Below, 7 crystals that contain selenium are listed together with their net spin moment per atom and degree of spin polarisation near the Fermi level. All values were computed in SIESTA 5.4.2 with optB88-vdW. The calculations were performed on structures relaxed beforehand with PBE+D3(BJ).

```
crystal   structure  net moment per atom (μB)  degree of spin polarisation (%)
VInSe2S2      P-6m2                     0.090                               35
HfTaVSe6       P3m1                     0.124                               38
VWSeS3         P3m1                     0.099                               38
VWSe2S2       P-6m2                     0.119                               47
VMoSe2S2      P-6m2                     0.117                               48
Mn4Te3Se       P4mm                     0.750                               51
VPtSe4        P-3m1                     0.207                               78
```

A larger net spin moment per atom is, for most entries, accompanied by a higher degree of spin polarisation near the Fermi level. One exception concerns HfTaVSe6 and VMoSe2S2. The net spin moment per atom is larger for HfTaVSe6 (0.124 μB) than for VMoSe2S2 (0.117 μB), whereas the degree of spin polarisation near the Fermi level is lower for HfTaVSe6 (38 %) than for VMoSe2S2 (48 %).